Crystals of four elements: Young's modulus, Debye temperature and density

Below are the Young's modulus, Debye temperature and density for 10 crystals of four elements. I computed every value with PBEsol in VASP.

| crystal | structure | Young's modulus (GPa) | elastic Debye temperature (K) | density (g/cm³) |
|---|---|---|---|---|
| Li2CdSiS4 | I-42m | 49 | 310 | 2.913 |
| Na2MgZnAs2 | P-4m2 | 58 | 299 | 3.735 |
| Ba2BrClF2 | P2_1/m | 52 | 231 | 5.049 |
| ScNbGe2O8 | I-4m2 | 225 | 610 | 5.089 |
| GaInSbAs | Pmm2 | 71 | 242 | 5.574 |
| Y2ScInN4 | I-4m2 | 270 | 585 | 6.206 |
| ThHfSi2O8 | I-4m2 | 206 | 491 | 6.847 |
| GePbSeS | R3m | 61 | 215 | 6.864 |
| NbAlMoC | P-6m2 | 314 | 592 | 6.909 |
| Hf2SiGeO8 | Cmm2 | 321 | 612 | 7.769 |

Crystals with a higher density mostly have a higher Young's modulus as well, though not in every case. Compare GePbSeS and ScNbGe2O8. The density of GePbSeS is higher (6.864 g/cm³ against 5.089 g/cm³), and still its Young's modulus is lower (61 GPa against 225 GPa).

Some of these crystals exist only on paper, and nothing in these calculations tells me whether they can be made.